Calculated substitution energy and density of states near the Fermi level for cadmium-doped crystals

This entry records substitution energy and density of states near the Fermi level for 11 cadmium-doped crystals. None of the values are measured: each comes from an r2SCAN calculation in GPAW.

| crystal | crystal structure | defect | substitution energy (eV) | DOS within 0.4 eV of the Fermi level (states/eV per atom) |
|---|---|---|---|---|
| Ga2InAu2 | P6_3/mmc | Cd-doped, cell of 30 atoms | 0.233 | 0.32 |
| Al2GaInSb4 | P222 | Cd-doped, cell of 32 atoms | −0.308 | 0.34 |
| Al3Cu2 | I4/mmm | Cd-doped, cell of 25 atoms | 0.715 | 0.32 |
| Al3CoCuIr | P4mm | Cd-doped, cell of 24 atoms | 1.612 | 0.24 |
| TlCu2Te2 | I4/mmm | Cd-doped, cell of 25 atoms | −0.211 | 0.35 |
| NbAlWC | P6_3mc | Cd-doped, cell of 32 atoms | 1.032 | 0.41 |
| Li5Tl2 | R-3m | Cd-doped, cell of 28 atoms | 0.303 | 0.33 |
| TiNbAl6 | P4/mmm | Cd-doped, cell of 32 atoms | 1.501 | 0.35 |
| Al5Ag | C2/m | Cd-doped, cell of 36 atoms | 0.576 | 0.35 |
| MgHfB4 | Pmmm | Cd-doped, cell of 24 atoms | 2.442 | 0.19 |
| AlInSbP | P3m1 | Cd-doped, cell of 36 atoms | 0.182 | 0.10 |

No obvious pattern links the substitution energy of these crystals to their density of states near the Fermi level. The defects are neutral, and their energies are for atoms exchanged with the pure elements.